## Calculation of Poisson's ratio, longitudinal speed of sound, formation energy and Debye temperature for crystals of four elements

Below, 8 crystals of four elements are listed together with their Poisson's ratio, longitudinal speed of sound, formation energy and Debye temperature, which were obtained from MACE-MPA-0 calculations in MACE.

| crystal | structure | Poisson's ratio | longitudinal speed of sound (km/s) | formation energy (eV/atom) | elastic Debye temperature (K) |
|---|---|---|---|---|---|
| Ta2Nb3VN6 | P3 | 0.3571 | 6.19 | −0.931 | 438 |
| PdPt3Te3Se5 | R3 | 0.3417 | 3.54 | −0.275 | 208 |
| PdPt3Te7Se | P1 | 0.3415 | 3.33 | −0.307 | 188 |
| FeCo2Mo3B3 | Amm2 | 0.3228 | 7.31 | −0.382 | 576 |
| LaY5Ta2O14 | C2/m | 0.3103 | 5.62 | −3.556 | 409 |
| YAl2GaO6 | R3 | 0.2985 | 7.52 | −2.911 | 616 |
| NaSn2BiO6 | R3 | 0.2769 | 5.15 | −1.692 | 399 |
| Ba2ScTaO6 | Amm2 | 0.2427 | 5.79 | −3.276 | 456 |

Where the formation energy is higher, the Poisson's ratio is mostly higher too. Against the trend, a higher formation energy is found for PdPt3Te7Se than for Ta2Nb3VN6 (−0.307 eV/atom and −0.931 eV/atom), whereas the Poisson's ratio of PdPt3Te7Se is lower: 0.3415, compared with 0.3571. The lowest Poisson's ratio was calculated for Ba2ScTaO6 and the highest for Ta2Nb3VN6, with values of 0.2427 and 0.3571 respectively.